Values of lattice parameter a and lattice parameter b calculated for crystals of space group Pmmn

Calculations with vdW-DF-cx, carried out in SIESTA 5.4.2, provided the lattice parameter a and lattice parameter b of the 7 crystals of space group Pmmn given in the table. The mean atomic mass is not a calculated quantity. It follows directly from the chemical formula.

| crystal | mean atomic mass (u) | a (Å) | b (Å) |
|---|---|---|---|
| NbNi3 | 67.25 | 4.2045 | 5.071 |
| GaSBr | 60.56 | 3.5495 | 5.116 |
| InBrO | 70.24 | 3.6682 | 4.114 |
| NiSBr | 56.89 | 3.3593 | 4.652 |
| LuSBr | 95.64 | 3.8943 | 5.266 |
| CoSBr | 56.97 | 3.3822 | 4.386 |
| CrSBr | 54.65 | 3.5000 | 4.695 |

The largest lattice parameter a in the table is found for NbNi3, at 4.2045 Å, and the smallest for NiSBr, at 3.3593 Å. The mean atomic masses and lattice parameters a in the table are broadly correlated: crystals with a higher mean atomic mass mostly show a larger lattice parameter a. This trend is not followed by InBrO and NbNi3. For InBrO, the mean atomic mass is 70.24 u and the lattice parameter a is 3.6682 Å, while for NbNi3 they are 67.25 u and 4.2045 Å. Thus the mean atomic mass of InBrO is higher, but its lattice parameter a is smaller.